The values of formation energy, Grüneisen parameter, lattice parameter c and basal-plane product of resistivity and mean free path in this table are calculated, not measured. They come from PBEsol runs in Quantum ESPRESSO 7.5 for 7 crystals of space group P6/mmm.

| crystal | formation energy (eV/atom) | Grüneisen parameter at 300 K | c (Å) | basal-plane product of resistivity and mean free path (×10⁻¹⁶ Ω m²) |
|---|---|---|---|---|
| TiB2 | -1.1285 | 1.28 | 3.1850 | 20.79 |
| ZrB2 | -1.0842 | 1.33 | 3.5077 | 21.93 |
| HfB2 | -1.0836 | 1.36 | 3.4523 | 20.86 |
| VB2 | -0.7985 | 1.47 | 2.9876 | 7.55 |
| NbB2 | -0.7910 | 1.70 | 3.2894 | 6.14 |
| TaB2 | -0.7106 | 1.89 | 3.2849 | 5.78 |
| LaHg2 | -0.5927 | 2.19 | 3.5166 | 16.29 |

Sorted by formation energy, the crystals stand in exactly the same order as sorted by Grüneisen parameter. There is no exception. Along TiB2 1.28, ZrB2 1.33, HfB2 1.36, only one element changes, each time to the next one down its group. The Grüneisen parameter grows with each step. LaHg2 has the largest Grüneisen parameter in the table, at 2.19. TiB2 has the smallest, at 1.28.